Calculated change in volume per atom and distance to the site's neighbours of point defects in crystals that contain antimony

For each of the 14 point defects in crystals that contain antimony below, the change in volume per atom and distance to the site's neighbours were calculated with PBEsol, using VASP 6.6.1.

| crystal | crystal structure | defect | change in volume (%) | mean distance to neighbours (Å) |
|---|---|---|---|---|
| InSb | I-4m2 | 6.25% Pb, +1.5% biaxial strain in the (001) plane | 0.9 | 2.96 |
| InAu2Sb | Pmmn | 12.5% Pb | 0.9 | 2.95 |
| KSb | P2_1/c | Rb-doped, cell of 32 atoms | 0.8 | 3.78 |
| Ga3SbP2 | P3m1 | 16.7% Te | 0.6 | 2.66 |
| CaHgGeSb2 | P-6m2 | Na-doped, cell of 30 atoms | 0.5 | 3.57 |
| KAlSb4 | Pnma | 6.25% Te | 0.4 | 2.82 |
| Al3Ga3Sb2P4 | Pmm2 | 16.7% Ge | 0.3 | 2.55 |
| Y4Sb2S3 | P-6m2 | 16.7% Ge | -0.7 | 2.97 |
| Na2Mn2SbAs | P4mm | P-doped, cell of 24 atoms | -1.1 | 2.39 |
| In3SbAsP | Pm | 16.7% Cd | -1.2 | 2.61 |
| ZrCoSb | half-Heusler | Si-doped, cell of 24 atoms | -1.5 | 2.54 |
| SnSb2Te2Se2 | R-3m | Ga-doped, cell of 28 atoms | -1.6 | 2.78 |
| AlInSbAs | R3m | Zn-doped, cell of 32 atoms | -2.0 | 2.54 |
| Al3Ga4SbAs6 | I-4m2 | 16.7% C | -8.6 | 2.12 |

Of the crystals listed, Rb-doped KSb has the largest distance to the site's neighbours (3.78 Å) and Al3Ga4SbAs6 with 16.7% C the smallest (2.12 Å). There is a broad tendency for the distance to the site's neighbours and the change in volume per atom to rise together, with some exceptions. The tendency does not hold for Y4Sb2S3 with 16.7% Ge and Ga3SbP2 with 16.7% Te. Although Y4Sb2S3 with 16.7% Ge has a larger distance to the site's neighbours (2.97 Å, against 2.66 Å for Ga3SbP2 with 16.7% Te), its change in volume per atom of -0.7 % is smaller than the 0.6 % of Ga3SbP2 with 16.7% Te. Among the 4 crystals that contain arsenic, the distance to the site's neighbours averages 2.42 Å. Among the remaining crystals it averages 2.96 Å.